Crystals of space group Pmm2 that contain phosphorus: lattice parameter a and density

For this report I calculated the lattice parameter a and density of 7 crystals of space group Pmm2 that contain phosphorus, using r2SCAN+rVV10 in VASP 6.6.1, and the results are gathered in the table below. The mean atomic mass is fixed by the formula, so it is not one of the calculated results.

| crystal | a (Å) | density (g/cm³) | mean atomic mass (u) |
|---|---|---|---|
| In4SbAsP2 | 4.314 | 5.268 | 89.74 |
| AlGaBiP | 4.144 | 5.511 | 84.16 |
| FeCoPI | 3.696 | 6.096 | 68.16 |
| AlGaSbP | 4.091 | 4.262 | 62.36 |
| FeCoPBr | 3.595 | 5.445 | 56.41 |
| FeCoPCl | 3.542 | 4.702 | 45.30 |
| AlB3P2N2 | 2.786 | 2.353 | 18.67 |

There is a general tendency for the mean atomic mass to be higher where the lattice parameter a is larger. AlGaSbP goes against this. Its lattice parameter a is larger than that of FeCoPI (4.091 Å against 3.696 Å), yet its mean atomic mass is lower (62.36 u against 68.16 u). The lattice parameter a ranges from 2.786 Å for AlB3P2N2 up to 4.314 Å for In4SbAsP2. Going down the group in the series FeCoPCl 3.542 Å, FeCoPBr 3.595 Å, FeCoPI 3.696 Å, the lattice parameter a goes up at every step.